**Calculated values of distance to the site's neighbours and substitution energy across point defects in crystals that contain oxygen**

The table lists the distance to the site's neighbours and substitution energy of 8 point defects in crystals that contain oxygen. We calculate all values with PBE in VASP.

| crystal | crystal structure | defect | mean distance to neighbours (Å) | substitution energy (eV) |
|---|---|---|---|---|
| AlGa3O6 | Cm | N-doped, cell of 30 atoms | 1.90 | 4.288 |
| MgTa2O6 | P4_2/mnm | Mo-doped, cell of 36 atoms | 1.99 | 3.850 |
| SiO2 | P4_12_12 | Ge-doped, cell of 24 atoms | 1.75 | 3.715 |
| Al2O3 | R3m | Ga-doped, cell of 35 atoms | 1.90 | 3.324 |
| ZnCr2O4 | I4_1/amd | N-doped, cell of 28 atoms | 1.95 | 3.290 |
| HfTi3O8 | Cmmm | Nb-doped, cell of 24 atoms | 2.00 | 1.327 |
| LiNbO3 | R3c | Mg-doped, cell of 40 atoms | 2.12 | 0.083 |
| In2CdO4 | spinel | Ti-doped, cell of 28 atoms | 2.02 | -3.414 |

A higher substitution energy mostly goes with a smaller distance to the site's neighbours in this set. Compared with Ga-doped Al2O3, Mo-doped MgTa2O6 has a higher substitution energy (3.850 eV against 3.324 eV), yet a larger distance to the site's neighbours (1.99 Å against 1.90 Å), contrary to the trend. The largest distance to the site's neighbours belongs to Mg-doped LiNbO3 (2.12 Å) and the smallest distance to the site's neighbours to Ge-doped SiO2 (1.75 Å).